## Calculated minimum direct gap and effective electron mass for crystals of four elements

The table below lists minimum direct gap and effective electron mass for 10 crystals of four elements, calculated with MS2 in VASP 6.6.1. The structures used were those relaxed previously with r2SCAN, a separate method. The column for mean atomic mass is obtained from the formula of each crystal and not from the calculations.

| crystal | structure | mean atomic mass (u) | minimum direct gap (eV) | electron mass (mₑ) |
|---|---|---|---|---|
| YSc2AlO6 | R-3 | 30 | 4.86 | 1.7 |
| Li4SiGeS6 | P1 | 27 | 3.26 | 1.3 |
| KNaBeF4 | P6_3 | 21 | 6.78 | 0.7 |
| RbNaBeF4 | P6_3 | 28 | 6.82 | 0.6 |
| CsNaBeF4 | P6_3 | 34 | 6.94 | 0.6 |
| LaYSc2O6 | P4/mmm | 41 | 2.87 | 0.6 |
| Ga2BAsP2 | I-4m2 | 48 | 0.90 | 0.4 |
| Cu4SiGeS6 | P1 | 46 | 0.75 | 0.2 |
| Mg2GeSnS6 | R3 | 43 | 1.71 | 0.2 |
| Cd6Te4SeS | C222 | 108 | 0.82 | 0.1 |

A larger minimum direct gap mostly goes together with a lower mean atomic mass in this table. An exception is found in CsNaBeF4 and Li4SiGeS6: the minimum direct gap of CsNaBeF4 is larger (6.94 eV against 3.26 eV), but its mean atomic mass of 34 u is higher than the 27 u of Li4SiGeS6.